Using PBE in CP2K, we calculate the distance to the site's neighbours and change in volume per atom for each of 7 point defects in crystals that contain phosphorus. The table shows the values.

```
crystal    crystal structure                                            defect  mean distance to neighbours (Å)  change in volume (%)
In5AsP4                  R3m                                            25% Sn                             2.89                  6.83
Y2PCl3                P4/mmm                        Te-doped, cell of 24 atoms                             3.01                  3.15
Al2PN                   P3m1  11.1% Sn, −2% biaxial strain in the (0001) plane                             2.53                  2.12
Zr2Ge2PCl               P4mm                        As-doped, cell of 24 atoms                             2.77                  0.28
Nb6AsP5                   C2                                          5.56% Ti                             2.55                 -0.12
In4As3P                   Cm                                          16.7% Si                             2.61                 -0.64
In5As2P3                Imm2                                            10% Zn                             2.47                 -2.65
```

The distance to the site's neighbours tends to rise with the change in volume per atom: where the change in volume per atom is larger, the distance to the site's neighbours is mostly larger too. The tendency does not hold for Al2PN with 11.1% Sn and In4As3P with 16.7% Si. Although Al2PN with 11.1% Sn has the larger change in volume per atom of the two, 2.12 % against -0.64 %, its distance to the site's neighbours of 2.53 Å is smaller than the 2.61 Å of In4As3P with 16.7% Si. In5As2P3 with 10% Zn gives the smallest distance to the site's neighbours we find in this table, 2.47 Å, while Te-doped Y2PCl3 gives the largest distance to the site's neighbours, 3.01 Å.